# Crystals of space group Fd-3m that contain oxygen: calculated density and mean nearest-neighbour distance

The following table reports calculated values of the density and mean nearest-neighbour distance for 9 crystals of space group Fd-3m that contain oxygen, obtained at the SevenNet-l3i5+D3(BJ) level in SevenNet 0.13.0. Unlike the other entries, the mean atomic mass is taken from the formula rather than from the calculations.

```
crystal	mean atomic mass (u)	density (g/cm³)	mean nearest-neighbour distance (Å)
Bi2O3	93.19	8.876	2.1500
HfO2	70.16	3.840	1.9478
Sn2Bi2O7	69.76	8.363	2.1462
Ge2Bi2O7	61.38	8.417	2.0225
Y2Hf2O7	58.80	7.491	2.1214
As2O3	39.57	3.902	1.8317
Y2Ti2O7	35.05	4.933	2.0270
TiO2	26.62	1.797	1.8164
P2O3	21.99	2.124	1.6691
```

TiO2 has the lowest density in the table, 1.797 g/cm³, whereas that of Bi2O3, 8.876 g/cm³, is the highest. The data suggest that the mean nearest-neighbour distance is generally larger in crystals whose density is higher.

One pair that goes against it is Ge2Bi2O7 and Y2Hf2O7. Although Ge2Bi2O7 has the higher density, 8.417 g/cm³ compared with 7.491 g/cm³, its mean nearest-neighbour distance of 2.0225 Å is smaller than the 2.1214 Å of Y2Hf2O7. Averaged over the 3 crystals that contain bismuth, the density is 8.552 g/cm³, while the other crystals average 4.014 g/cm³.